**Calculated values of maximum shift of a host atom, defect formation energy and outward shift of the neighbours for point defects in crystals that contain copper**

The following table reports calculated maximum shift of a host atom, defect formation energy and outward shift of the neighbours for 9 point defects in crystals that contain copper, obtained with SevenNet-0 in SevenNet.

| crystal | crystal structure | defect | max. shift of a host atom (Å) | defect formation energy (eV) | mean outward shift of neighbours (Å) |
|---|---|---|---|---|---|
| LaCuO2 | R-3m | O vacancy, cell of 31 atoms | 0.17 | 4.8 | -0.17 |
| CrCuS2 | R3m | Cr-on-Cu antisite, cell of 28 atoms | 0.15 | 0.2 | -0.01 |
| ScInCu2O4 | P-3m1 | In-on-Cu antisite, cell of 32 atoms | 0.12 | -0.2 | 0.05 |
| GaCuSiSe4 | I-4 | Cu vacancy, cell of 34 atoms | 0.11 | 0.3 | -0.10 |
| AlGaCu2S4 | I-4 | Cu vacancy (site 1 of 2), +2.25% biaxial strain in the (001) plane, cell of 31 atoms | 0.08 | 0.3 | -0.02 |
| Cu3Pd | P4/mmm | Pd-on-Cu antisite (site 2 of 2), −2% biaxial strain in the (001) plane, cell of 32 atoms | 0.07 | 0.1 | 0.03 |
| Al6CuPt | P4/mmm | Al-on-Pt antisite, cell of 32 atoms | 0.06 | 2.9 | 0.02 |
| CuPt | R-3m | Cu-on-Pt antisite, cell of 32 atoms | 0.06 | -0.1 | -0.05 |
| AlCu3 | Pmmn | Cu-on-Al antisite, cell of 32 atoms | 0.02 | 1.2 | -0.01 |

The maximum shift of a host atom and the outward shift of the neighbours vary largely independently of one another in the present data. The maximum shift of a host atom ranges from 0.02 Å for the Cu-on-Al antisite in AlCu3 to 0.17 Å for the O vacancy in LaCuO2. The 3 crystals that contain aluminium have a mean maximum shift of a host atom of 0.05 Å, compared with 0.11 Å for the remaining crystals.

Each defect is neutral, and its energy is stated for atoms exchanged with the pure elements.